Density of states near the Fermi level and net spin moment per atom of crystals of space group I4/mmm

Here we have 9 crystals of space group I4/mmm. For each one, the density of states near the Fermi level and net spin moment per atom were calculated with PBE in FLEUR. The geometries were fixed in advance. They had been relaxed with PBEsol.

```
crystal   DOS within 0.2 eV of the Fermi level (states/eV per atom)  net moment per atom (μB)
FeCo4                                                          0.93                     1.773
Ni2Cu2Ir                                                       1.40                     0.217
FeNi3                                                          0.97                     1.132
TiAg3                                                          0.80                     0.110
VPt3                                                           0.91                     0.140
MnAu2                                                          0.31                     1.322
SrFe2Bi2                                                       0.50                     0.989
Ni2Pt                                                          1.52                     0.544
CoCu2                                                          0.79                     0.528
```

FeCo4 has the largest net spin moment per atom here, 1.773 μB. TiAg3 has the smallest, 0.110 μB. The density of states near the Fermi level and the net spin moment per atom do not track each other here. Knowing one tells you little about the other. 3 of the crystals contain iron. Their average net spin moment per atom comes to 1.298 μB. The other crystals average 0.477 μB.